Below are calculated values of the Young's modulus and bulk modulus for 6 crystals of space group P-4m2, obtained with revPBE+D3(BJ) in CP2K.

```
crystal      Young's modulus (GPa)  bulk modulus (GPa)
AlBSb2                       114.6               74.24
Zn2SeS                        76.8               72.73
Cd2SeS                        35.9               54.00
InAlSb2                       63.7               50.15
Cd2TeSe                       33.8               47.14
Cs2Li2BrCl3                   19.9               16.74
```

Across the table, the Young's modulus ranges from 19.9 GPa for Cs2Li2BrCl3 to 114.6 GPa for AlBSb2. The Young's modulus and the bulk modulus broadly rise together: a higher Young's modulus usually comes with a higher bulk modulus. InAlSb2 and Cd2SeS go against this tendency: with a Young's modulus of 63.7 GPa, InAlSb2 exceeds Cd2SeS (35.9 GPa) in this respect, yet its bulk modulus, 50.15 GPa, is lower than that of Cd2SeS, 54.00 GPa.